Data brief: distance to the site's neighbours, change in volume per atom and gap between filled and empty levels of phosphorus-doped crystals that contain arsenic

The table lists the distance to the site's neighbours, change in volume per atom and gap between filled and empty levels of 9 phosphorus-doped crystals that contain arsenic, calculated with PBEsol in VASP.

```
crystal,crystal structure,defect,mean distance to neighbours (Å),change in volume (%),gap between filled and empty levels (eV)
Na3AsSe3,P2_13,"P-doped, cell of 28 atoms",2.296,-0.100,1.85
Al2Ga3As5,R3m,"P-doped, cell of 30 atoms",2.379,-0.805,0.84
Tl3AsS3,R3m,"P-doped, +1.6% biaxial strain in the (0001) plane, cell of 28 atoms",2.123,-0.854,0.75
AlBAs2,I2_12_12_1,"P-doped, cell of 32 atoms",2.022,-0.889,0.74
Al2SbAs,Pmn2_1,"P-doped, cell of 32 atoms",2.410,-0.729,0.69
GaIn2As3,I-4m2,"P-doped, cell of 30 atoms",2.483,-0.785,0.03
GaIn4As5,R3m,"P-doped, cell of 40 atoms",2.512,-0.525,0.00
CsY2AsC,P4mm,"P-doped, cell of 30 atoms",2.738,3.046,0.00
Ga2SbAs,P-4m2,"P-doped, cell of 32 atoms",2.412,-0.702,0.00
```

Averaged over the 4 crystals that contain gallium, the gap between filled and empty levels is 0.22 eV. The remaining crystals average 0.81 eV. As a tendency, a larger gap between filled and empty levels goes with a smaller distance to the site's neighbours. P-doped Na3AsSe3 and P-doped AlBAs2 run against this: P-doped Na3AsSe3 has the larger gap between filled and empty levels (1.85 eV against 0.74 eV), yet its distance to the site's neighbours is larger, 2.296 Å against 2.022 Å.